### Minimum direct gaps of crystals that contain fluorine

Minimum direct gaps of 10 crystals that contain fluorine, from WC calculations in Elk. Geometries come from a relaxation with PBE. Mean atomic mass: from the formula, not from the calculations.

```json
[
  {"crystal": "LiHF2", "structure": "R-3m", "minimum direct gap (eV)": 8.2, "mean atomic mass (u)": 11.5},
  {"crystal": "KMgF3", "structure": "cubic perovskite", "minimum direct gap (eV)": 7.2, "mean atomic mass (u)": 24.1},
  {"crystal": "BaF2", "structure": "fluorite", "minimum direct gap (eV)": 6.8, "mean atomic mass (u)": 58.4},
  {"crystal": "KCaF3", "structure": "cubic perovskite", "minimum direct gap (eV)": 6.4, "mean atomic mass (u)": 27.2},
  {"crystal": "KZnF3", "structure": "cubic perovskite", "minimum direct gap (eV)": 5.0, "mean atomic mass (u)": 32.3},
  {"crystal": "BaBrF", "structure": "P4/nmm", "minimum direct gap (eV)": 4.7, "mean atomic mass (u)": 78.7},
  {"crystal": "KCdF3", "structure": "cubic perovskite", "minimum direct gap (eV)": 4.4, "mean atomic mass (u)": 41.7},
  {"crystal": "CsPbF3", "structure": "I4/mcm", "minimum direct gap (eV)": 3.1, "mean atomic mass (u)": 79.4},
  {"crystal": "CsPbF3", "structure": "cubic perovskite", "minimum direct gap (eV)": 2.9, "mean atomic mass (u)": 79.4},
  {"crystal": "AgHF2", "structure": "R-3m", "minimum direct gap (eV)": 1.7, "mean atomic mass (u)": 36.7}
]
```

- The largest minimum direct gap belongs to LiHF2 at 8.2 eV, the smallest minimum direct gap to AgHF2 at 1.7 eV.
- Where mean atomic mass is higher, minimum direct gap is mostly smaller.
- For BaBrF the mean atomic mass is higher than for AgHF2 (78.7 u, 36.7 u), but the minimum direct gap is larger (4.7 eV, 1.7 eV).